Each row of the table below is one of 14 films with (11-20) faces. The columns give the electron affinity, ionisation energy and minimum direct gap, which we calculated with HSE06@PBE in GPAW. Before these calculations, the crystal structures had been relaxed with PBE.

| crystal | crystal structure | film | electron affinity (eV) | ionisation energy (eV) | minimum direct gap (eV) |
|---|---|---|---|---|---|
| K4ZnP2(11-20) | R-3m | 5.7 Å | 1.4 | 2.5 | 1.118 |
| SiGe(11-20) | R3m | 13.9 Å, H-capped | 3.4 | 4.8 | 1.393 |
| NaS(11-20) | P6_3/mmc | 11.3 Å | 2.6 | 4.8 | 2.278 |
| RbLuSO(11-20) | R3m | 5.5 Å | 2.0 | 5.0 | 2.954 |
| AlSb(11-20) | wurtzite | 6.6 Å | 4.3 | 5.4 | 1.491 |
| Al2CO(11-20) | P-6m2 | 8.7 Å | 2.5 | 5.7 | 3.461 |
| ZnCdTe2(11-20) | R3m | 6.8 Å | 3.5 | 5.7 | 2.255 |
| Zn2CdTe3(11-20) | P3m1 | 8.9 Å | 3.5 | 5.8 | 2.291 |
| AlBN2(11-20) | P3m1 | 4.3 Å | 2.7 | 5.8 | 3.214 |
| Cd2TeSe(11-20) | P3m1 | 9.1 Å | 4.0 | 6.1 | 2.102 |
| MgZnSeS(11-20) | P3m1 | 8.1 Å | 3.3 | 6.9 | 3.558 |
| KBiO3(11-20) | R-3c | 6.0 Å | 5.8 | 7.1 | 1.267 |
| ZnCdO2(11-20) | P3m1 | 3.4 Å | 4.3 | 7.2 | 2.943 |
| AlGaO3(11-20) | R3c | 9.9 Å | 4.6 | 8.4 | 3.787 |

The electron affinity was largest for KBiO3(11-20) at 5.8 eV and smallest for K4ZnP2(11-20) at 1.4 eV. As a rule, a higher ionisation energy went along with a larger electron affinity in this table. The rule was a tendency, and it had exceptions. The trend did not hold for every pair. MgZnSeS(11-20) had the higher ionisation energy (6.9 eV against 5.4 eV), yet its electron affinity (3.3 eV) was smaller than that of AlSb(11-20) (4.3 eV). The tendency did not hold for Al2CO(11-20) and SiGe(11-20) either. Although Al2CO(11-20) had a higher ionisation energy (5.7 eV, compared with 4.8 eV for SiGe(11-20)), its electron affinity (2.5 eV) was smaller than that of SiGe(11-20) (3.4 eV). The mean electron affinity was 2.6 eV for the 3 crystals that contain sulfur and 3.6 eV for all the others.